# Table: band gap and lattice parameter a of crystals of space group Pnnm

The table below gives the band gap and lattice parameter a of 15 crystals of space group Pnnm, all calculated with PBEsol in CP2K 2026.2.

| crystal | band gap (eV) | a (Å) |
|---|---|---|
| OsP2 | 0.77 | 5.1042 |
| FeSb2 | 0.00 | 5.7374 |
| NiAs2 | 0.00 | 4.7452 |
| CoNiAs2 | 0.00 | 4.9306 |
| ZnCl2 | 3.10 | 5.7041 |
| CaCl2 | 5.43 | 6.1572 |
| Al2O3 | 3.31 | 4.6902 |
| NiSe2 | 0.00 | 4.8925 |
| PtSe2 | 0.00 | 5.3997 |
| FeSe2 | 0.33 | 4.7698 |
| FeS2 | 0.88 | 4.4001 |
| CdCl2 | 2.58 | 5.9532 |
| NiSb2 | 0.00 | 5.2671 |
| WSb2 | 0.00 | 6.5065 |
| PdSe2 | 0.00 | 5.0694 |

The band gap and the lattice parameter a seem to vary quite independently of each other in these crystals. The lattice parameter a is largest for WSb2, at 6.5065 Å, and smallest for FeS2, at 4.4001 Å. The lattice parameter a increases consistently along NiSe2 4.8925 Å, PdSe2 5.0694 Å, PtSe2 5.3997 Å, in which one element is exchanged for the one below it in the same group. As is usual with PBEsol, the calculated band gaps tend to come out smaller than the measured values.